I've put the mean nearest-neighbour distance, density and formation energy of 20 crystals that contain indium into the table below. The figures come from PBEsol calculations run in VASP.

| crystal | mean nearest-neighbour distance (Å) | density (g/cm³) | formation energy (eV/atom) |
|---|---|---|---|
| InAuPd2 (P-3m1) | 2.7415 | 13.038 | -0.20 |
| In2Ag2Sn (Cm) | 2.9640 | 8.732 | 0.04 |
| ScGa2InN4 (R-3m) | 2.1757 | 6.930 | -0.55 |
| In2PbP2 (Cmcm) | 2.5721 | 6.803 | 0.02 |
| InAuP2 (R3m) | 2.4305 | 6.768 | 0.09 |
| In2TeSe (R-3m) | 2.9622 | 6.751 | -0.35 |
| Ga3In5N8 (Cmm2) | 2.0455 | 6.716 | -0.21 |
| AlIn6BN8 (P-42m) | 1.9178 | 6.585 | -0.21 |
| MgIn2GeO6 (P4/mmm) | 1.9824 | 6.481 | -1.36 |
| AlGa3In4N8 (P-4) | 1.9920 | 6.368 | -0.39 |
| ScIn5N6 (P-4m2) | 2.1431 | 6.364 | -0.30 |
| In3AgAs2Te2 (P-4m2) | 2.6797 | 5.823 | -0.20 |
| Ga6In2BiAs6P (Imm2) | 2.4740 | 5.612 | -0.20 |
| Ga2In8As8PN (C2) | 2.4704 | 5.609 | -0.14 |
| Ga3In2Sb3As2 (Cm) | 2.5824 | 5.598 | -0.13 |
| GaInSbAs (Pmc2_1) | 2.5769 | 5.588 | -0.12 |
| In3As2P (C222) | 2.5861 | 5.328 | -0.19 |
| Al2Ga5InAs8 (Pm) | 2.4606 | 4.956 | -0.31 |
| Al2InBAs4 (P3m1) | 2.3474 | 4.556 | -0.05 |
| Y2Sc2AlInP6 (P2/m) | 2.6705 | 4.198 | -1.00 |

InAuPd2 has the highest density in the table, at 13.038 g/cm³, and Y2Sc2AlInP6 the lowest, at 4.198 g/cm³. There is no obvious link between the density and the formation energy here. Although MgIn2GeO6 and ScIn5N6 share nearly the same density, 6.481 g/cm³ against 6.364 g/cm³, the formation energy of MgIn2GeO6 is -1.36 eV/atom and that of ScIn5N6 is -0.30 eV/atom, a clear difference.